### Poisson's ratio, minimum direct gap, Debye temperature and shear modulus for a set of crystals of space group P2/m

This table holds calculated Poisson's ratio, minimum direct gap, Debye temperature and shear modulus for 8 crystals of space group P2/m. The calculations used PBEsol and were run in the unnamed plane-wave code.

```
crystal     Poisson's ratio  minimum direct gap (eV)  elastic Debye temperature (K)  shear modulus (GPa)
LuScF6                0.309                     5.05                          402.0                   43
ZrHf3O8               0.300                     3.77                          498.0                  101
LuYF6                 0.286                     7.03                          385.9                   44
SiGeSn2O8             0.281                     1.46                          655.1                  115
Pb4Te2SeS             0.260                     0.38                          198.4                   29
NaScZn4N4             0.242                     0.86                          557.8                   82
SrCaMg4Sb4            0.231                     0.79                          277.0                   27
BaSrMg4Sb4            0.230                     0.83                          258.2                   26
```

Where the shear modulus is higher, the Debye temperature is mostly higher too. ZrHf3O8 and NaScZn4N4 go against this tendency. ZrHf3O8 has the higher shear modulus of the two (101 GPa against 82 GPa). Yet its Debye temperature is lower: 498.0 K against 557.8 K. SiGeSn2O8 and Pb4Te2SeS mark the two ends of the Debye temperature range. The value is 655.1 K for SiGeSn2O8 and 198.4 K for Pb4Te2SeS.